**Crystals with the Heusler structure: Poisson's ratio, Young's modulus and lattice parameter a**

We calculated Poisson's ratio, Young's modulus and lattice parameter a for 12 crystals with the Heusler structure. All values come from PBE calculations carried out in VASP.

```
crystal  Poisson's ratio  Young's modulus (GPa)   a (Å)
AlRu2W            0.4145                    133  6.1143
AlNi2W            0.3955                    133  5.9038
Li2LaIn           0.2201                     65  7.1282
ZrAlCu2           0.3375                    125  6.2523
LiMgPd2           0.3203                     92  6.1923
RbKAu2            0.2678                     18  8.2258
TiAlRu2           0.3066                    244  6.0868
NbAlW2            0.4004                    126  6.3829
LiMg2Pt           0.2912                     90  6.4242
Ni2AuSn           0.4141                     75  6.2031
VAlFe2            0.2397                    343  5.7012
Li2CdPb           0.2823                     43  6.8652
```

Among these crystals, RbKAu2 has the largest lattice parameter a, 8.2258 Å, and VAlFe2 has the smallest, 5.7012 Å. In most pairs of crystals, the one with the higher Young's modulus has the smaller lattice parameter a. The comparison of NbAlW2 with LiMgPd2 runs against the tendency: the Young's modulus of NbAlW2 is higher (126 GPa against 92 GPa), whereas its lattice parameter a is larger (6.3829 Å against 6.1923 Å). The mean lattice parameter a is 6.0736 Å for the 6 crystals that contain aluminium and 6.8398 Å for all other entries.